### Crystals that contain barium: calculated band gap and volume per atom

The following table contains calculated band gap and volume per atom for 17 crystals that contain barium. All calculations used PBEsol and were run in the unnamed plane-wave code.

| crystal | band gap (eV) | volume per atom (Å³) |
|---|---|---|
| BaTe (Cm) | 1.59 | 42.35 |
| BaPdS2 (Cmcm) | 0.18 | 24.72 |
| BaF2 (Pnma) | 7.06 | 17.46 |
| BaZnSbF (P4/nmm) | 0.00 | 23.25 |
| BaMnO3 (cubic perovskite) | 0.00 | 11.69 |
| BaMg2N2 (I4/mcm) | 1.29 | 17.47 |
| Ba2ZnN2 (I4/mmm) | 0.42 | 21.76 |
| BaRuO3 (cubic perovskite) | 0.00 | 12.56 |
| BaTiO3 (Amm2) | 2.15 | 12.69 |
| Ba2Os (I4/mmm) | 0.00 | 31.14 |
| BaTe (I4mm) | 1.49 | 41.81 |
| BaS (P4/nmm) | 1.59 | 27.17 |
| BaS (WC type) | 1.84 | 31.23 |
| BaS (Pmm2) | 1.59 | 27.17 |
| BaTiO3 (Cm) | 2.28 | 12.70 |
| BaH2 (P6_3/mmc) | 1.69 | 16.08 |
| BaBe (WC type) | 0.00 | 34.26 |

The band gap and the volume per atom do not appear to be correlated in any obvious way for these crystals. The volume per atom ranges from 11.69 Å³ for BaMnO3 to 42.35 Å³ for BaTe (Cm). A mean volume per atom of 12.41 Å³ is found for the 4 crystals that contain oxygen, and a mean of 27.37 Å³ for all others. The band gaps reported here, obtained with PBEsol, are likely to be somewhat smaller than the measured values.